The maximum shift of a host atom and outward shift of the neighbours of silicon vacancies in crystals that contain tin

For 11 silicon vacancies in crystals that contain tin we list here the maximum shift of a host atom and outward shift of the neighbours, which were obtained from calculations with PBE, carried out in the unnamed plane-wave code.

```
crystal,crystal structure,defect,max. shift of a host atom (Å),mean outward shift of neighbours (Å)
SiSn3,P-4m2,"Si vacancy, cell of 31 atoms",0.5,-0.40
Si5Ge4Sn,Imm2,"Si vacancy (site 4 of 5), cell of 49 atoms",2.4,-0.61
Si3GeSn2C4,P3m1,"Si vacancy (next to 4 C), cell of 39 atoms",0.3,0.27
Si10SnC,Cm,"Si vacancy (site 7 of 10), cell of 23 atoms",1.4,-0.49
Si5Sn3,R3m,"Si vacancy (site 3 of 5), cell of 31 atoms",0.8,0.47
Si14GeSn,P-4m2,"Si vacancy (site 1 of 4), cell of 63 atoms",1.2,-0.36
Si2Ge3Sn,Cm,"Si vacancy (site 1 of 3), cell of 35 atoms",0.5,-0.37
Si3Sn,P-4m2,"Si vacancy (next to 4 Si), cell of 31 atoms",0.4,-0.36
SiSn7,P3m1,"Si vacancy, cell of 31 atoms",1.7,-0.43
Si3Ge3Sn2,Cm,"Si vacancy (site 1 of 3), cell of 31 atoms",0.6,-0.40
Si7Sn,Pmm2,"Si vacancy (site 3 of 5), cell of 31 atoms",0.1,-0.03
```

Among these crystals the outward shift of the neighbours is largest for the Si vacancy in Si5Sn3, at 0.47 Å, and smallest for the Si vacancy in Si5Ge4Sn, at -0.61 Å. A tendency can be seen between the two properties, in that a larger outward shift of the neighbours usually comes with a smaller maximum shift of a host atom. Compare the Si vacancy in Si5Sn3 and the Si vacancy in Si3Sn. Although the outward shift of the neighbours of the Si vacancy in Si5Sn3 is larger (0.47 Å against -0.36 Å), its maximum shift of a host atom (0.8 Å) is larger than the 0.4 Å of the Si vacancy in Si3Sn.